## Table of net spin moment per atom and degree of spin polarisation near the Fermi level for crystals that contain gadolinium

Listed below are 6 crystals that contain gadolinium together with their net spin moment per atom and degree of spin polarisation near the Fermi level, as obtained from calculations with PBEsol+U in ABINIT 10.8.3. Structural relaxation had been performed separately, with PBEsol, before the values reported here were computed.

| crystal | structure | net moment per atom (μB) | degree of spin polarisation (%) |
|---|---|---|---|
| GdCd | CsCl type | 3.9 | 70 |
| GdAg | CsCl type | 3.8 | 28 |
| GdN | rock salt | 3.5 | 90 |
| LiGdAg2 | P4/mmm | 1.9 | 15 |
| GdRu2Si2 | I4/mmm | 1.4 | 7 |
| GdOs2Si2 | I4/mmm | 1.4 | 8 |

Ordering the crystals by net spin moment per atom shows that the degree of spin polarisation near the Fermi level mostly follows. Those with a larger net spin moment per atom usually have a higher degree of spin polarisation near the Fermi level. The trend does not hold for all pairs. The net spin moment per atom of GdCd is larger than that of GdN (3.9 μB against 3.5 μB), but its degree of spin polarisation near the Fermi level is lower (70 % against 90 %).